Calculated density of states near the Fermi level and formation energy for crystals that contain zirconium

Density of states near the Fermi level and formation energy were calculated for 11 crystals that contain zirconium with PBEsol in GPAW and are collected below. The mean atomic mass column comes from the formula, not from the calculations.

\begin{tabular}{lrrr}
\hline
crystal & mean atomic mass (u) & DOS within 0.2 eV of the Fermi level (states/eV per atom) & formation energy (eV/atom) \\
\hline
Sr2Zr2Te3Se3 (Amm2) & 97.74 & 0.19 & -1.270 \\
ZrTaCN (P4/mmm) & 74.55 & 0.32 & -1.135 \\
ZrTiSi2Ge2 (F222) & 56.75 & 0.35 & -0.586 \\
ZrHf2IrSi4 (Pm) & 94.10 & 0.38 & -0.710 \\
ZrTa2NbSi4 (Pmmm) & 82.30 & 0.44 & -0.397 \\
ZrPt3Si3Ge (Pm) & 104.17 & 0.44 & -0.599 \\
ZrHfNb2Si4 (Pmmm) & 70.98 & 0.50 & -0.477 \\
Cs2ZrHfBr6 (P-3m1) & 101.50 & 0.57 & -1.520 \\
Zr2NbVSi4 (Pmm2) & 54.83 & 0.64 & -0.456 \\
LiZr (P4/nmm) & 49.08 & 0.88 & 0.094 \\
ZrNbW (Imma) & 122.66 & 1.02 & -0.040 \\
\hline
\end{tabular}

Range of density of states near the Fermi level: from 0.19 states/eV per atom for Sr2Zr2Te3Se3 to 1.02 states/eV per atom for ZrNbW. Crystals with a higher formation energy mostly have a higher density of states near the Fermi level as well. Counterexample: formation energy of ZrTiSi2Ge2 is higher than that of Cs2ZrHfBr6 (-0.586 eV/atom, -1.520 eV/atom), yet the density of states near the Fermi level of ZrTiSi2Ge2 is lower (0.35 states/eV per atom, 0.57 states/eV per atom).